**Computed formation energy, density and mean nearest-neighbour distance, crystals that contain hafnium**

For 17 crystals that contain hafnium, the formation energy, density and mean nearest-neighbour distance below were calculated with PBE in VASP 6.6.1.

| crystal | formation energy (eV/atom) | density (g/cm³) | mean nearest-neighbour distance (Å) |
|---|---|---|---|
| Hf2CdAg (P4mm) | −0.113 | 11.490 | 2.99 |
| HfNbN2 (Pmmn) | −1.429 | 11.121 | 2.23 |
| Hf2TiMoN4 (R3m) | −1.322 | 10.716 | 2.19 |
| Hf3NbO8 (Pmm2) | −3.203 | 9.404 | 2.05 |
| Zr2HfN2 (P2/m) | −1.459 | 8.967 | 2.27 |
| Zr2HfVN4 (Pmm2) | −1.530 | 8.549 | 2.21 |
| Hf3GeO8 (Cmmm) | −3.013 | 8.519 | 2.00 |
| HfNiO3 (R-3) | −2.288 | 8.273 | 2.05 |
| BaSrHf2O6 (P4/mmm) | −3.379 | 7.764 | 2.25 |
| HfTiIn2Si2 (P-3m1) | 0.076 | 7.630 | 2.78 |
| ZrHfNbNiSi4 (Pm) | −0.562 | 7.025 | 2.48 |
| MgHfO3 (Cmcm) | −3.066 | 6.990 | 2.07 |
| ZrHfTiGeO8 (I-4) | −2.927 | 6.660 | 1.88 |
| RbHf2AlO6 (P4/mmm) | −2.911 | 6.445 | 2.04 |
| CaHfSb2S2 (P4mm) | −0.960 | 6.187 | 2.70 |
| SrCaHfAlO6 (F-43m) | −2.973 | 5.764 | 2.09 |
| HfSiGeO6 (P2) | −2.570 | 3.771 | 1.70 |

At 0.076 eV/atom, the formation energy of HfTiIn2Si2 is the highest. At −3.379 eV/atom, that of BaSrHf2O6 is the lowest. Where the mean nearest-neighbour distance is larger, the formation energy tends to be higher as well. BaSrHf2O6 and HfSiGeO6 go against it. Although the mean nearest-neighbour distance of BaSrHf2O6 (2.25 Å) is larger than that of HfSiGeO6 (1.70 Å), its formation energy (−3.379 eV/atom) is lower than the −2.570 eV/atom of HfSiGeO6. Another exception follows from Hf3NbO8 and ZrHfTiGeO8. Although Hf3NbO8 has a larger mean nearest-neighbour distance (2.05 Å, against 1.88 Å for ZrHfTiGeO8), its formation energy is lower: −3.203 eV/atom against −2.927 eV/atom.